Computed density, mean nearest-neighbour distance and formation energy for a set of crystals of space group I4/mmm

Calculations with PBEsol in GPAW supply the density, mean nearest-neighbour distance and formation energy of the 7 crystals of space group I4/mmm shown below. Unlike the other columns, the mean atomic mass requires no calculation, being fixed by the formula.

\begin{tabular}{lrrrr}
\hline
crystal & mean atomic mass (u) & density (g/cm³) & mean nearest-neighbour distance (Å) & formation energy (eV/atom) \\
\hline
Ba2PdPbO4 & 82 & 7.86 & 2.2746 & -1.72 \\
Na4Li2CdBr8 & 57 & 3.69 & 2.8350 & -1.53 \\
HfCo2Si2 & 71 & 8.96 & 2.3492 & -0.82 \\
In2Ag & 113 & 8.67 & 2.9893 & 0.01 \\
Cu2Pt2TeS3 & 93 & 9.48 & 2.4858 & -0.05 \\
LuYCl2F4 & 51 & 3.59 & 2.2405 & -3.46 \\
K2AgF4 & 37 & 3.57 & 2.2690 & -2.06 \\
\hline
\end{tabular}

Of the crystals in the table, In2Ag has the largest mean nearest-neighbour distance, at 2.9893 Å, and LuYCl2F4 the smallest, at 2.2405 Å. Crystals with a larger mean nearest-neighbour distance tend, on the whole, to have a higher formation energy as well.

Compare Na4Li2CdBr8 and HfCo2Si2: the mean nearest-neighbour distance is larger for Na4Li2CdBr8 (2.8350 Å against 2.3492 Å), whereas the formation energy of Na4Li2CdBr8 is lower (-1.53 eV/atom against -0.82 eV/atom). This does not follow the tendency. With respect to mean nearest-neighbour distance, LuYCl2F4 and K2AgF4 are almost alike, at 2.2405 Å and 2.2690 Å. With respect to formation energy, they are not: -3.46 eV/atom against -2.06 eV/atom.